The table lists the lattice thermal conductivity at 300 K and density of 9 crystals that contain phosphorus, calculated with PBEsol in VASP. Unlike the other columns, the mean atomic mass was derived from the formula.

```
crystal,structure,lattice thermal conductivity at 300 K (W/(m K)),mean atomic mass (u),density (g/cm³)
Al2PN,Pmn2_1,28.4,24.74,2.820
Al2BAsP2,P3m1,41.9,33.61,3.062
CsMg4P3,P4/mmm,2.8,40.38,2.726
AgSi2P3,Imm2,12.4,42.83,3.723
Al2Ga2AsP3,P3m1,45.2,45.16,3.593
Ga2AsP,P-4m2,38.0,61.34,4.775
Ga5SbAsP3,R3m,17.7,63.82,4.777
GaInAsP,P3m1,27.5,72.61,5.020
AlIn2SbP2,P3m1,28.4,73.39,4.617
```

The lattice thermal conductivity at 300 K ranges from 2.8 W/(m K) for CsMg4P3 to 45.2 W/(m K) for Al2Ga2AsP3. The data give no indication of a systematic dependence of the mean atomic mass on the lattice thermal conductivity at 300 K. The 4 crystals that contain aluminium have a mean lattice thermal conductivity at 300 K of 36.0 W/(m K), compared with 19.7 W/(m K) for the others.